# Crystals of the NiAs type and their Fermi velocity and lattice parameter c

Table entries give the Fermi velocity and lattice parameter c for 6 crystals of the NiAs type. These values come from mBEEF calculations carried out in VASP 6.6.1.

```
crystal,mean Fermi velocity (×10⁵ m/s),c (Å)
TaS,6.5,6.650
TiS,2.7,6.432
VS,3.6,6.062
PdGe,8.0,5.633
NbN,4.6,5.544
CoS,4.3,5.243
```

The lattice parameter c ranges from 5.243 Å for CoS to 6.650 Å for TaS. The Fermi velocity and the lattice parameter c appear to vary independently of each other within this set.